### Band gaps of crystals that contain sodium

The following table contains calculated values of band gaps for 9 crystals that contain sodium. The calculations were carried out in Quantum ESPRESSO 7.5 with revPBE. The structures were not relaxed in these calculations. They had already been relaxed with r2SCAN. Unlike the other values, the mean atomic mass is not a calculated result. It is taken from the formula.

| crystal | structure | mean atomic mass (u) | band gap (eV) |
|---|---|---|---|
| Na3SbSe4 | I-43m | 63 | 1.14 |
| NaLaSn2O6 | Fm-3m | 50 | 1.67 |
| NaLaTi2O6 | Fm-3m | 35 | 1.90 |
| Na3SbS4 | I-43m | 40 | 2.09 |
| NaLaZr2O6 | Fm-3m | 44 | 2.40 |
| Na3SbO4 | I-43m | 32 | 2.46 |
| NaLaHf2O6 | Fm-3m | 61 | 2.58 |
| Na2CO3 | C2/m | 18 | 4.54 |
| Na2AsPH8O10 | Pm | 15 | 4.70 |

As a rule, crystals with a larger band gap are seen to have a lower mean atomic mass, although there are exceptions. The trend does not hold everywhere. Compared with NaLaTi2O6, NaLaHf2O6 has a larger band gap (2.58 eV against 1.90 eV), but its mean atomic mass is higher (61 u against 35 u). For the 3 crystals that contain antimony, the band gap averages 1.90 eV. The remaining crystals average 2.96 eV.